### Films that contain hafnium, density of states near the Fermi level, surface energy and work function

This table lists the density of states near the Fermi level, surface energy and work function of 8 films that contain hafnium, which I calculated with PBE in GPAW.

```
crystal	crystal structure	film	DOS within 0.2 eV of the Fermi level (states/eV per atom)	surface energy (J/m²)	work function (eV)
HfIrSi2(010)	Pmn2_1	11.5 Å	0.40	1.654	3.73
ZrHf2CN2(10-10)	P-3m1	5.6 Å	0.50	2.721	3.82
HfNb3N4(100)	Imm2	6.0 Å	0.59	2.403	3.81
Hf4N3(100)	I4/mmm	9.1 Å	0.60	1.566	2.86
HfNiSi2(100)	Pmn2_1	5.8 Å	0.61	1.385	4.25
HfMoN2(11-20)	P-6m2	5.9 Å	0.67	2.134	3.93
HfNbO4(101)	P4/mmm	11.6 Å	0.77	0.849	3.84
SrSc2HfGe2(100)	I4mm	6.3 Å	1.19	0.981	3.29
```

On the whole, a higher density of states near the Fermi level goes with a lower surface energy in this table. This does not hold for HfNb3N4(100) and HfIrSi2(010): HfNb3N4(100) has the higher density of states near the Fermi level of the two, 0.59 states/eV per atom against 0.40 states/eV per atom, and still the higher surface energy, 2.403 J/m² against 1.654 J/m². In this table ZrHf2CN2(10-10) reaches the highest surface energy, 2.721 J/m², while HfNbO4(101) has the lowest surface energy, 0.849 J/m². For the 4 crystals that contain nitrogen, the surface energy averages 2.206 J/m², against 1.217 J/m² for the remaining ones.